For 11 crystals of space group Pnma, the table lists band gap, mean nearest-neighbour distance, density and formation energy as calculated at the r2SCAN+rVV10 level in VASP 6.6.1.

```
crystal,band gap (eV),mean nearest-neighbour distance (Å),density (g/cm³),formation energy (eV/atom)
Se2C,2.2,1.697,3.28,0.675
Sb2Se3,1.1,2.651,5.74,-0.290
SnS,1.0,2.633,5.08,-0.562
PtSi,0.0,2.418,12.35,-0.695
GeICl,2.7,2.502,4.31,-0.741
SnICl,2.7,2.772,4.92,-1.009
PbICl,3.2,3.092,6.78,-1.230
GaInO3,2.5,2.012,7.36,-2.018
AlGaO3,3.6,1.830,5.23,-2.606
ScGaO3,5.2,1.983,5.40,-3.024
YGaO3,4.8,2.029,6.27,-3.121
```

At the top end of band gap is ScGaO3 with 5.2 eV. At the bottom end is PtSi with 0.0 eV. On the whole, the band gap falls as the formation energy rises, though not for every pair. Se2C and PtSi go against this: Se2C has the higher formation energy of the two (0.675 eV/atom against −0.695 eV/atom), yet its band gap is larger (2.2 eV against 0.0 eV). I find a mean band gap of 4.0 eV for the 4 crystals that contain oxygen and of 1.8 eV for the remainder.